**Table: maximum gap near the Fermi level, defect formation energy, outward shift of the neighbours and maximum shift of a host atom of point defects in crystals that contain nitrogen**

We look at 12 point defects in crystals that contain nitrogen. Their maximum gap near the Fermi level, defect formation energy, outward shift of the neighbours and maximum shift of a host atom were calculated with PBE. The code was VASP.

```
crystal	crystal structure	defect	max. gap near the Fermi level (eV)	defect formation energy (eV)	mean outward shift of neighbours (Å)	max. shift of a host atom (Å)
Sc2AlGaN4	P4/mmm	N vacancy (next to 1 Al, 1 Ga and 4 Sc), cell of 31 atoms	0.61	2.59	0.018	0.29
Al3GaIn2N6	P3m1	In-on-Al antisite (site 2 of 3), cell of 36 atoms	0.80	2.76	0.207	0.23
MgPbC2N4	C2/m	C vacancy, cell of 31 atoms	0.99	2.27	-0.663	0.79
Si2Ge3SnN8	Pm	Ge vacancy (site 1 of 3), cell of 27 atoms	1.06	8.66	-0.005	0.33
Al4PN3	Pm	N-on-P antisite, +1.5% biaxial strain in the (001) plane, cell of 32 atoms	1.24	-2.48	-0.308	0.36
AlGa2In3N6	Cm	N vacancy (next to 1 Al, 2 Ga and 1 In), cell of 35 atoms	1.24	2.60	0.179	0.83
InAlN2	I-42d	N vacancy, cell of 31 atoms	1.50	2.95	0.224	0.23
SiGeSnN4	P2_1/m	Ge-on-Si antisite, cell of 28 atoms	1.52	2.31	0.086	0.16
Si3Ge3N8	R-3m	Ge vacancy (4-fold site), cell of 27 atoms	2.16	7.55	0.169	0.19
GaAlN2	P3m1	Al-on-Ga antisite (site 2 of 2), cell of 32 atoms	2.73	-1.91	-0.049	0.06
AlN	wurtzite	Al vacancy, cell of 35 atoms	3.11	9.09	0.200	0.22
Al2GaN3	Cmc2_1	Al-on-Ga antisite, cell of 24 atoms	3.30	-1.91	-0.050	0.06
```

Crystals with a higher defect formation energy mostly have a larger outward shift of the neighbours as well. The Ge vacancy in Si2Ge3SnN8 and the N vacancy in AlGa2In3N6 are one exception. The defect formation energy of the Ge vacancy in Si2Ge3SnN8 is higher (8.66 eV against 2.60 eV). But its outward shift of the neighbours is smaller (-0.005 Å against 0.179 Å). All defects here are neutral. The energies refer to exchanging atoms with the pure elements.